The following table summarises the change in volume per atom, gap between filled and empty levels, distance to the site's neighbours and maximum atomic spin moment of 7 point defects in crystals that contain magnesium, each calculated with PBE+D3(BJ) as implemented in VASP 6.6.1.

| crystal | crystal structure | defect | change in volume (%) | gap between filled and empty levels (eV) | mean distance to neighbours (Å) | max. spin moment of an atom (μB) |
|---|---|---|---|---|---|---|
| MgCl2 | R-3m | 12.5% Se, +2% biaxial strain in the (0001) plane | -1.58 | 0.0 | 2.63 | 0.5 |
| MgAl2SiO6 | P-3m1 | Au-doped, cell of 40 atoms | 1.95 | 0.0 | 2.22 | 0.5 |
| MgZnO2 | Pmma | Mn-doped, cell of 32 atoms | 0.61 | 0.0 | 2.10 | 4.3 |
| MgI2 | CdI2 type | S-doped, cell of 27 atoms | -1.05 | 0.2 | 2.51 | 0.4 |
| MgZnCl4 | C2/m | 16.7% Ga | 1.19 | 0.3 | 2.59 | 0.4 |
| MgCdI2Br2 | Pmm2 | 12.5% Te | 0.67 | 0.6 | 2.76 | 0.4 |
| MgCdCl4 | C2/m | Sb-doped, cell of 36 atoms | 1.83 | 0.8 | 2.83 | 0.4 |

In most cases, a larger gap between filled and empty levels goes together with a smaller maximum atomic spin moment.